# Values of densities of states near the Fermi level for crystals of three elements

For 9 crystals of three elements, the densities of states near the Fermi level were computed with PBE using CP2K, and the results are given in the table. The calculations start from structures previously relaxed with r2SCAN. As a quantity determined by the formula, the mean atomic mass is not among the calculated results.

| crystal | DOS within 0.2 eV of the Fermi level (states/eV per atom) | mean atomic mass (u) |
|---|---|---|
| Ir6Si2Ge (P-6) | 0.99 | 142.46 |
| Sr2CdPt2 (Immm) | 0.44 | 135.56 |
| Pt2W3Si4 (C2/m) | 0.49 | 117.11 |
| PbSbS2 (P6_3/mmc) | 0.31 | 98.27 |
| AlCu2Pt (Heusler) | 0.32 | 87.29 |
| Sr2PbO3 (Immm) | 0.13 | 71.74 |
| SrGaCu2 (R-3m) | 0.48 | 71.11 |
| Nb2BAs (P6_3/mmc) | 0.31 | 67.89 |
| Al2SnC2 (P-3m1) | 0.24 | 39.34 |

As a rule, though with some exceptions, the density of states near the Fermi level is higher for crystals whose mean atomic mass is higher. Against this tendency, the density of states near the Fermi level of PbSbS2 is lower than that of SrGaCu2, 0.31 states/eV per atom as opposed to 0.48 states/eV per atom, even though PbSbS2 has the higher mean atomic mass of the two (98.27 u as opposed to 71.11 u). In the case of Sr2PbO3 and Nb2BAs, too, the expected relation does not hold. The mean atomic mass of Sr2PbO3 is higher (71.74 u versus 67.89 u for Nb2BAs), but the density of states near the Fermi level of Sr2PbO3 is lower (0.13 states/eV per atom versus 0.31 states/eV per atom). Sr2PbO3 and SrGaCu2 have nearly the same mean atomic mass (71.74 u and 71.11 u), but their density of states near the Fermi level differs clearly: 0.13 states/eV per atom against 0.48 states/eV per atom. At 0.99 states/eV per atom, Ir6Si2Ge has the highest density of states near the Fermi level in the table, and Sr2PbO3, at 0.13 states/eV per atom, has the lowest.